The table below lists the formation energy, band gap and mean nearest-neighbour distance of 16 crystals of space group P1, and every value in it was calculated with PBE in VASP.

```
crystal,formation energy (eV/atom),band gap (eV),mean nearest-neighbour distance (Å)
AlGaIn2Sb2As2,-0.1882,0.00,2.6029
PdPt3Bi3Sb5,-0.3484,0.00,2.7320
TiGe3As4O2,-0.5088,0.29,2.0857
Zn2CdSnO4,-1.1699,0.45,2.0556
ZnAg2SiSe4,-0.3533,0.50,2.4051
ZrHfTi2S8,-1.2541,0.56,2.4541
AlInAg2O4,-1.4720,0.77,2.0235
Al5Sb3AsP,-0.2972,1.23,2.5076
Si8GeSnC10,-0.0679,1.33,1.9061
Si2GeSn3S12,-0.3359,1.57,2.2503
Al3In5O12,-2.0304,1.71,1.9778
Sc2GaInN4,-0.8816,1.78,2.0492
Na7AgB4O10,-1.9636,2.68,1.7356
HfSiGe2N4O2,-1.1668,2.87,1.7675
Si5Ge7N16,-0.4828,3.04,1.7695
TiSiSnO6,-2.3776,3.40,1.7316
```

There is a clear inverse trend between the mean nearest-neighbour distance and the band gap. On the whole, the crystals with a larger mean nearest-neighbour distance show a smaller band gap. We should not expect the rule to hold for every pair. For Al5Sb3AsP and TiGe3As4O2, the mean nearest-neighbour distance values are 2.5076 Å and 2.0857 Å, so Al5Sb3AsP has the larger one, but the band gap values are 1.23 eV and 0.29 eV, and the band gap of Al5Sb3AsP is larger. We see the same kind of exception when we compare Si2GeSn3S12 with AlInAg2O4. The mean nearest-neighbour distance of Si2GeSn3S12 is larger, 2.2503 Å rather than 2.0235 Å, but its band gap is larger, with 1.57 eV for Si2GeSn3S12 and 0.77 eV for AlInAg2O4. TiGe3As4O2 and Sc2GaInN4 are close in mean nearest-neighbour distance, at 2.0857 Å and 2.0492 Å, but they differ clearly in band gap, which is 0.29 eV for TiGe3As4O2 and 1.78 eV for Sc2GaInN4. Averaged over the 3 crystals that contain nitrogen, the band gap is 2.56 eV. For all the other crystals, the average is 1.11 eV.